# Crystals of space group P-42_1m: effective hole mass and band gap

Quantum ESPRESSO was used with PBE to calculate the effective hole mass and band gap of the 7 crystals of space group P-42_1m tabulated below. Mean atomic mass depends only on the formula, so it is listed as given rather than computed.

```
crystal       mean atomic mass (u)  hole mass (mₑ)  band gap (eV)
WSe3                        105.19           1.550          0.577
TiGeO4                       30.75           1.740          1.488
Mg2Zn2TeSe2S                 62.12           0.423          1.721
HgWTeO6                      67.56           1.728          2.299
ZrTiO4                       33.85           2.621          2.330
HfSnO4                       60.20           1.788          2.387
PbBrCl                      107.52           1.238          2.844
```

No consistent link between band gap and mean atomic mass is apparent in these data. Across the set, band gap ranges from 0.577 eV for WSe3 to 2.844 eV for PbBrCl.